# Values of effective electron mass and band gap in a set of crystals of three elements

All entries in the table come from revPBE calculations in Quantum ESPRESSO and give the effective electron mass and band gap of 9 crystals of three elements. Before the property calculations, each structure was relaxed with PBEsol.

```
crystal   structure  electron mass (mₑ)  band gap (eV)
ZnHgS2         P3m1                0.09          0.612
BeHgS2         P3m1                0.16          0.915
Tl2SnSe3        P-1                0.28          0.700
Si3Ge3N8       R-3m                0.33          1.849
Na2SiO3      Cmc2_1                0.48          4.266
CaSO4          Cmcm                0.55          6.486
Sc2SO2     P6_3/mmc                0.81          2.114
TiSiO4         Cmmm                0.86          1.164
BaPS3        P2_1/c                1.23          3.198
```

BaPS3 has the largest effective electron mass (1.23 mₑ) and ZnHgS2 the smallest effective electron mass (0.09 mₑ). The band gap is usually larger where the effective electron mass is larger. The trend does not hold for TiSiO4 and Na2SiO3, among others: TiSiO4 has the larger effective electron mass of the two (0.86 mₑ against 0.48 mₑ) but a smaller band gap (1.164 eV against 4.266 eV).

Band gaps from revPBE are typically underestimated relative to measurement.